Values of minimum optical phonon frequency, band gap and maximum zone-centre phonon frequency without LO shift for 6 crystals that contain sulfur are given below. They were calculated with GPAW 26.7.0 at the PBEsol level.

| crystal | min. optical phonon at Γ (cm⁻¹) | band gap (eV) | max. phonon at Γ, no LO shift (cm⁻¹) |
|---|---|---|---|
| Zn3CdS4 (Amm2) | 25.4 | 1.756 | 348 |
| YCuS2 (P-4m2) | 49.0 | 1.222 | 317 |
| MgHgS2 (P-4m2) | 54.3 | 1.119 | 347 |
| MgPb2SeS2 (I4/mmm) | 36.6 | 0.883 | 267 |
| Pb4TeSe2S (C2/m) | 30.7 | 0.255 | 174 |
| PbSnS2 (R-3m) | 48.0 | 0.000 | 228 |

In most cases, the crystal with the higher maximum zone-centre phonon frequency without LO shift also has the larger band gap. An exception: MgHgS2 has a higher maximum zone-centre phonon frequency without LO shift than YCuS2 (347 cm⁻¹ against 317 cm⁻¹), yet its band gap of 1.119 eV is smaller than the 1.222 eV of YCuS2. For Zn3CdS4 the band gap is 1.756 eV, the largest value here. For PbSnS2 it is 0.000 eV, the smallest value.